This table gives minimum direct gap and energy above the bulk for 11 sheets that contain indium. Calculations done in VASP at the r2SCAN+D3(BJ) level.

| crystal | form | minimum direct gap (eV) | energy above the bulk (J/m²) |
|---|---|---|---|
| In4Se3S | single layer | 2.16 | 0.25 |
| GaIn5Te3Se3 | single layer | 1.97 | 0.24 |
| InSb2S4Cl | single layer | 1.85 | 0.45 |
| Ga3In3Se4S2 | 2 layers | 1.74 | 0.26 |
| InS | 3 layers | 1.67 | 0.26 |
| Ga2In2Se3S | 2 layers | 1.63 | 0.27 |
| In3Se2S | 2 layers | 1.61 | 0.26 |
| Ga3InSe4 | 3 layers | 1.57 | 0.26 |
| InSbSe3 | single layer | 1.50 | 0.32 |
| In2SbI | single layer | 1.18 | 0.21 |
| In2BiSbTe6 | 2 layers | 0.43 | 0.33 |

For minimum direct gap, In4Se3S is at the top with 2.16 eV and In2BiSbTe6 at the bottom with 0.43 eV. Sorting by energy above the bulk says little about minimum direct gap here. Split the table. The 4 crystals that contain antimony have a mean minimum direct gap of 1.24 eV. The remaining ones have 1.76 eV.